The table below holds 9 point defects in crystals that contain selenium. Its columns give the distance to the site's neighbours and change in volume per atom. The values come from calculations with MACE-MPA-0+D3(BJ) in MACE.

| crystal | crystal structure | defect | mean distance to neighbours (Å) | change in volume (%) |
|---|---|---|---|---|
| Sn4Se7S | P3m1 | I-doped, cell of 36 atoms | 3.09 | 2.1 |
| Bi2SeO2 | I4/mmm | 12.5% Te | 3.57 | 1.0 |
| Bi2Sb2Te3Se3 | R3m | 11.1% I | 3.15 | 0.8 |
| Cd3SeS2 | P3m1 | 25% Cl | 2.76 | 0.4 |
| GaSe | P-6m2 | Hg-doped, +1% biaxial strain in the (0001) plane, cell of 32 atoms | 2.64 | 0.3 |
| SeO2 | Pmc2_1 | N-doped, cell of 24 atoms | 1.66 | −0.2 |
| Se | P3_221 | 5.56% Sb, +1.6% biaxial strain in the (0001) plane | 2.73 | −1.1 |
| Sn3Se4S2 | P-3m1 | 12.5% P | 2.59 | −1.8 |
| Sn2Se3S | P-3m1 | 25% Nb | 2.65 | −3.3 |

A larger distance to the site's neighbours usually means a larger change in volume per atom in this table. The link is a tendency, not an exact one. An exception appears with Sn2Se3S with 25% Nb and N-doped SeO2. Of the two, Sn2Se3S with 25% Nb has the larger distance to the site's neighbours: 2.65 Å versus 1.66 Å. Its change in volume per atom, however, is smaller: −3.3 % versus −0.2 %. Likewise, compare Se with 5.56% Sb with Hg-doped GaSe. The distance to the site's neighbours of Se with 5.56% Sb is 2.73 Å, and that of Hg-doped GaSe is 2.64 Å. The larger distance to the site's neighbours belongs to Se with 5.56% Sb. The change in volume per atom of Se with 5.56% Sb is nevertheless smaller, with −1.1 % against 0.3 %. The largest change in volume per atom in the table is that of I-doped Sn4Se7S. The smallest is that of Sn2Se3S with 25% Nb. The distance to the site's neighbours of Hg-doped GaSe is 2.64 Å, and that of Sn2Se3S with 25% Nb is 2.65 Å. These are close. The change in volume per atom is not: 0.3 % for Hg-doped GaSe, −3.3 % for Sn2Se3S with 25% Nb.